### Computed substitution energy and density of states near the Fermi level for zirconium-doped crystals

For 10 zirconium-doped crystals I have computed the substitution energy and density of states near the Fermi level with PBEsol, using GPAW 26.7.0. The results are collected in the table below.

<table>
<tr><th>crystal</th><th>crystal structure</th><th>defect</th><th>substitution energy (eV)</th><th>DOS within 0.4 eV of the Fermi level (states/eV per atom)</th></tr>
<tr><td>YC2</td><td>I4/mmm</td><td>Zr-doped, cell of 24 atoms</td><td>0.60</td><td>0.3</td></tr>
<tr><td>Ti2WSi6</td><td>C222</td><td>Zr-doped, cell of 36 atoms</td><td>0.34</td><td>0.3</td></tr>
<tr><td>NaGa4</td><td>I4/mmm</td><td>Zr-doped, cell of 25 atoms</td><td>0.45</td><td>0.3</td></tr>
<tr><td>TiNbSi4</td><td>F222</td><td>Zr-doped, cell of 36 atoms</td><td>0.13</td><td>0.3</td></tr>
<tr><td>TiNbH4</td><td>R-3m</td><td>Zr-doped, cell of 24 atoms</td><td>-0.10</td><td>0.4</td></tr>
<tr><td>HfW2</td><td>cubic Laves</td><td>Zr-doped, cell of 24 atoms</td><td>0.06</td><td>0.5</td></tr>
<tr><td>TiTa2C3</td><td>I4/mmm</td><td>Zr-doped, cell of 30 atoms</td><td>0.20</td><td>0.3</td></tr>
<tr><td>Ta2Nb2C3</td><td>R3m</td><td>Zr-doped, cell of 28 atoms</td><td>-0.20</td><td>0.4</td></tr>
<tr><td>NbWC</td><td>P4/nmm</td><td>Zr-doped, cell of 24 atoms</td><td>-0.77</td><td>0.4</td></tr>
<tr><td>Ti5NbN6</td><td>P-3m1</td><td>Zr-doped, cell of 48 atoms</td><td>-1.21</td><td>0.4</td></tr>
</table>

I find that substitution energy and density of states near the Fermi level tend to move in opposite directions: where the substitution energy is higher, the density of states near the Fermi level is usually lower. Consider Zr-doped HfW2 and Zr-doped NbWC. The substitution energy is 0.06 eV for Zr-doped HfW2 and -0.77 eV for Zr-doped NbWC, so Zr-doped HfW2 has the higher substitution energy. Its density of states near the Fermi level, however, is higher: 0.5 states/eV per atom, as against 0.4 states/eV per atom. The substitution energy ranges from -1.21 eV for Zr-doped Ti5NbN6 to 0.60 eV for Zr-doped YC2. If I take only the 5 crystals that contain niobium, the mean substitution energy comes to -0.43 eV. The remaining crystals give a mean of 0.33 eV.